We now look at 11 crystals of two elements. Their Fermi velocity, formation energy and density of states near the Fermi level, as given below, come from PBEsol calculations carried out in GPAW.

| crystal | mean Fermi velocity (×10⁵ m/s) | formation energy (eV/atom) | DOS within 0.2 eV of the Fermi level (states/eV per atom) |
|---|---|---|---|
| Co3Mo (P-6m2) | 3.021 | 0.17 | 1.101 |
| Ti2Cu (I4/mmm) | 3.296 | -0.13 | 0.592 |
| NiIr (P4/mmm) | 3.960 | 0.05 | 1.208 |
| YS (NiAs type) | 4.684 | -2.04 | 0.556 |
| AgMo (P2_1/m) | 4.894 | 0.38 | 0.533 |
| TiP (rock salt) | 5.236 | -1.18 | 0.626 |
| LiGa (Fd-3m) | 5.398 | -0.33 | 0.182 |
| RhGe (zinc blende) | 8.451 | 0.03 | 0.387 |
| Zn2Sn (antifluorite) | 11.302 | 0.16 | 0.268 |
| GaPb (C2/m) | 11.349 | 0.04 | 0.411 |
| Ge2Sn (P6/mmm) | 13.006 | 0.19 | 0.448 |

We find no clear connection between the formation energy and the Fermi velocity in these crystals. Among these crystals, AgMo has the highest formation energy, at 0.38 eV/atom, and YS the lowest formation energy, at -2.04 eV/atom.